**Density of states near the Fermi level and work function for a set of films that contain cobalt: calculated values**

This section reports calculated density of states near the Fermi level and work function for 15 films that contain cobalt. All values were obtained with optB88-vdW as implemented in VASP 6.6.1. The atomic positions and cell parameters were fixed at the result of a preceding relaxation with PBEsol.

```
crystal	crystal structure	film	DOS within 0.2 eV of the Fermi level (states/eV per atom)	work function (eV)
Co3Si(0001)	P6_3/mmc	7.8 Å	1.6	5.1
Fe3Co5Ru2(010)	–	10 Å, Ru at the surface	1.3	5.3
FeCo(010)	–	10 Å, Fe at the surface	1.0	5.2
Co5Mo4Si6(110)	–	9 Å, Mo at the surface	0.9	5.3
CoAg2Sn(100)	P4/nmm	8.2 Å	0.8	4.7
V4Co5Si6(110)	–	9 Å, V at the surface	0.8	4.9
GaCoAgAu(110)	P4mm	8.2 Å	0.7	4.9
Co2Cu5(0001)	–	14 Å, Co at the surface	0.7	5.5
HfCo(110)	–	9 Å, Hf at the surface	0.7	4.2
MnBe2Co(110)	Heusler	3.7 Å	0.6	4.8
CoSi2(110)	–	9 Å, Si at the surface	0.5	5.1
Co4BP3(001)	–	11 Å, B at the surface	0.5	5.1
Co4AsP3(001)	–	11 Å, As at the surface	0.5	5.0
CoP(001)	–	11 Å, P at the surface	0.4	5.3
CoRuSi2(110)	P4/mmm	6.1 Å	0.4	5.1
```

Of the crystals in the table, Co2Cu5(0001) has the largest work function at 5.5 eV, and HfCo(110) the smallest at 4.2 eV. No clear relation between the work function and the density of states near the Fermi level can be seen in this table.